Here we consider 7 crystals that contain germanium and report their elastic constant C12, density, elastic constant C11 and formation energy, which were calculated at the MACE-MPA-0 level with MACE.

```
crystal         structure  C12 (GPa)  density (g/cm³)  C11 (GPa)  formation energy (eV/atom)
Ta6SiGe              Pm-3     159.26           14.992      405.0                       −0.28
Ir3RuSi3Ge             R3     228.29           12.884      453.1                       −0.50
NiPd2RuGe2          P-6m2     201.18           10.163      229.3                       −0.24
CoNiRuGe6            P3m1      98.43            7.514      155.3                       −0.13
Zn2Cd2GeSn3O12         R3     117.51            6.597      238.4                       −1.61
V2GeSnC2             P3m1     105.34            5.761      156.5                        0.33
ZnGeN2                R3m      92.99            5.682      278.4                       −0.08
```

The elastic constant C12 ranges from 92.99 GPa for ZnGeN2 to 228.29 GPa for Ir3RuSi3Ge. In most cases, a crystal with a higher density than another also has a higher elastic constant C12. An example of an exception is provided by Ta6SiGe and Ir3RuSi3Ge. The density is higher for Ta6SiGe (14.992 g/cm³) than for Ir3RuSi3Ge (12.884 g/cm³), but the elastic constant C12 is lower for Ta6SiGe, at 159.26 GPa against 228.29 GPa. For the 3 entries that contain ruthenium, the mean elastic constant C12 comes to 175.97 GPa. The other entries average 118.78 GPa.